Calculations with the unnamed code at the PBE level furnish the density and volume per atom of the 10 crystals of space group P2_1/m collected in the following table.

| crystal | density (g/cm³) | volume per atom (Å³) |
|---|---|---|
| Na | 1.0 | 37.81 |
| Si2Ge | 4.1 | 17.52 |
| Sb | 6.7 | 30.06 |
| BN | 2.7 | 7.57 |
| SbP | 4.8 | 26.38 |
| AgCl | 5.4 | 22.10 |
| Ge2Sb2Se | 5.5 | 28.00 |
| ZrPdTe3 | 7.3 | 26.51 |
| C | 1.8 | 11.28 |
| Zn | 7.1 | 15.21 |

Of the crystals in the table, Na has the largest volume per atom, at 37.81 Å³, and BN the smallest, at 7.57 Å³. The volume per atom does not appear to follow the density in any consistent way here. Density equals the mean atomic mass over the volume per atom. When these are expressed in u and Å³ respectively, multiplication by 1.6605 converts the result to g/cm³. A mean volume per atom of 28.15 Å³ is found for the 3 crystals that contain antimony, and one of 19.71 Å³ for the remaining crystals.